### Computed formation energy and mean nearest-neighbour distance across crystals of space group P-6m2

Runs with MACE-MPA-0 in MACE give the formation energy and mean nearest-neighbour distance of 18 crystals of space group P-6m2 shown below. Mean atomic masses come from the chemical formulas, not from the calculations.

\begin{tabular}{lrrr}
\hline
crystal & formation energy (eV/atom) & mean nearest-neighbour distance (Å) & mean atomic mass (u) \\
\hline
PtIr9 & 0.0814 & 2.7257 & 192.5 \\
TlAgTe & -0.2262 & 3.0619 & 146.6 \\
Pd3Pt & 0.0112 & 2.7852 & 128.6 \\
YGaIn2Te6 & -0.3617 & 2.9192 & 115.4 \\
LaCuAg & -0.2366 & 2.8665 & 103.4 \\
NiPd2IrGe2 & -0.2650 & 2.5192 & 101.5 \\
Ta3CN2 & -0.7875 & 2.2318 & 97.1 \\
InNi4Bi & 0.0999 & 2.5521 & 93.1 \\
AlRu5 & -0.1144 & 2.6393 & 88.7 \\
Mn3Al3IrSn & -0.1144 & 2.6180 & 69.6 \\
Sc4GaIn & -0.4194 & 2.9383 & 60.7 \\
FeCo3 & 0.0438 & 2.4935 & 58.2 \\
K2NbAuO4 & -1.5397 & 2.1494 & 54.0 \\
ScAl2As3 & -0.5530 & 2.6436 & 53.9 \\
CrMoP2 & -0.5621 & 2.3782 & 52.5 \\
Co3Si2 & -0.3475 & 2.2719 & 46.6 \\
ScGaN2 & -1.0183 & 2.0599 & 35.7 \\
KMgScH6 & -0.2041 & 2.1168 & 12.7 \\
\hline
\end{tabular}

As a rule, where the mean nearest-neighbour distance is larger, the mean atomic mass is higher too. Not every pair follows the rule. The mean nearest-neighbour distance of ScAl2As3 is larger than that of Ta3CN2, 2.6436 Å against 2.2318 Å, yet its mean atomic mass, 53.9 u, is lower than that of Ta3CN2, 97.1 u. At the top in mean nearest-neighbour distance stands TlAgTe with 3.0619 Å, at the bottom ScGaN2 with 2.0599 Å.